# Calculated mean nearest-neighbour distance and density of states near the Fermi level of films with (11-20) faces that contain nitrogen

Below are 8 films with (11-20) faces that contain nitrogen. For each, the mean nearest-neighbour distance and density of states near the Fermi level were calculated. The calculations used PBE in the unnamed plane-wave code.

```
crystal          crystal structure                    film  mean nearest-neighbour distance (Å)  DOS within 0.2 eV of the Fermi level (states/eV per atom)
TaNbCN(11-20)                  R3m                   6.3 Å                               2.0932                                                       0.56
WN(11-20)                  WC type                  11.5 Å                               2.1476                                                       0.51
TaN(11-20)                       –  7 Å, Ta at the surface                               2.1503                                                       0.54
Ta5W2N7(11-20)                   –  10 Å, W at the surface                               2.1623                                                       0.41
Nb3CN2(11-20)                P-6m2                   6.0 Å                               2.1114                                                       0.61
MoN(11-20)                P6_3/mmc                   5.7 Å                               2.0805                                                       0.59
HfMoN2(11-20)                P-6m2                   3.6 Å                               2.0440                                                       0.65
TaW2MoN4(11-20)               P3m1                   7.2 Å                               2.1084                                                       0.60
```

For HfMoN2(11-20), the density of states near the Fermi level is 0.65 states/eV per atom. No other crystal here reaches that. At the other end stands Ta5W2N7(11-20), with 0.41 states/eV per atom. Crystals with a larger mean nearest-neighbour distance mostly have a lower density of states near the Fermi level. Nb3CN2(11-20) and TaNbCN(11-20) break the tendency. With 2.1114 Å, the mean nearest-neighbour distance of Nb3CN2(11-20) is larger than the 2.0932 Å of TaNbCN(11-20). Its density of states near the Fermi level, 0.61 states/eV per atom, is higher than the 0.56 states/eV per atom of TaNbCN(11-20). Split the table in two. The 3 crystals that contain molybdenum average 0.61 states/eV per atom in density of states near the Fermi level. The others average 0.53 states/eV per atom.